# Work function and density of states near the Fermi level for a set of films that contain tantalum

This table contains 12 films that contain tantalum and their work function and density of states near the Fermi level, each calculated with r2SCAN in GPAW 26.7.0. The geometries used here had been relaxed with PBE.

```
crystal,crystal structure,film,work function (eV),DOS within 0.2 eV of the Fermi level (states/eV per atom)
TaSiGe(0001),P3_212,13.4 Å,4.4,0.60
Ta2W7(001),–,"14 Å, Ta at the surface",4.1,0.81
Ta2Al3Pd3(100),–,"8 Å, Pd at the surface",4.5,0.76
TaMo(010),–,"9 Å, Ta at the surface",4.7,0.77
TiTa2W3(100),P2/m,5.6 Å,3.8,1.17
Sr2LaTaAs4(100),C2/m,7.1 Å,1.9,0.51
ZrTa2C3(010),Pmmn,9.1 Å,3.4,0.20
TaAl3(100),–,"8 Å, Al at the surface",4.4,0.47
TaSi2(101),I4/mmm,9.1 Å,4.9,0.48
HfTa2C3(10-10),P-3m1,5.5 Å,4.6,0.43
Ta2NbGe6(001),–,"14 Å, Ta at the surface",4.5,0.62
TaVP2(010),Imm2,4.9 Å,4.8,0.84
```

At 4.9 eV, the work function of TaSi2(101) is the largest in the set. That of Sr2LaTaAs4(100), 1.9 eV, is the smallest. No consistent relation between the density of states near the Fermi level and the work function is apparent here.